The following table holds transverse speed of sound and lattice parameter a of 11 crystals with the cubic perovskite structure, as computed with PET-MAD-S 1.6 in UPET. Unlike the other columns, the mean atomic mass is read off the formula rather than computed.

```json
[
  {"crystal": "CsHgF3", "mean atomic mass (u)": 78.1, "transverse speed of sound (km/s)": 1.6, "a (Å)": 4.59},
  {"crystal": "BaZrO3", "mean atomic mass (u)": 55.3, "transverse speed of sound (km/s)": 4.0, "a (Å)": 4.20},
  {"crystal": "CsMgF3", "mean atomic mass (u)": 42.8, "transverse speed of sound (km/s)": 3.0, "a (Å)": 4.19},
  {"crystal": "BaNbO3", "mean atomic mass (u)": 55.6, "transverse speed of sound (km/s)": 3.8, "a (Å)": 4.10},
  {"crystal": "BaMoO3", "mean atomic mass (u)": 56.3, "transverse speed of sound (km/s)": 3.6, "a (Å)": 4.04},
  {"crystal": "SrNbO3", "mean atomic mass (u)": 45.7, "transverse speed of sound (km/s)": 3.9, "a (Å)": 4.04},
  {"crystal": "BaTiO3", "mean atomic mass (u)": 46.6, "transverse speed of sound (km/s)": 4.3, "a (Å)": 3.99},
  {"crystal": "KMgF3", "mean atomic mass (u)": 24.1, "transverse speed of sound (km/s)": 4.1, "a (Å)": 3.98},
  {"crystal": "SrTiO3", "mean atomic mass (u)": 36.7, "transverse speed of sound (km/s)": 4.7, "a (Å)": 3.91},
  {"crystal": "AgWO3", "mean atomic mass (u)": 67.9, "transverse speed of sound (km/s)": 3.0, "a (Å)": 3.89},
  {"crystal": "CaTiO3", "mean atomic mass (u)": 27.2, "transverse speed of sound (km/s)": 5.4, "a (Å)": 3.85}
]
```

We see a general tendency for a higher transverse speed of sound to go with a lower mean atomic mass. Not every pair follows the pattern. For BaZrO3 and CsMgF3, the transverse speeds of sound are 4.0 km/s and 3.0 km/s, so BaZrO3 has the higher transverse speed of sound, yet the mean atomic masses are 55.3 u and 42.8 u, and the mean atomic mass of BaZrO3 is the higher one. For the transverse speed of sound, CaTiO3 leads the table with 5.4 km/s, and CsHgF3 comes last with 1.6 km/s.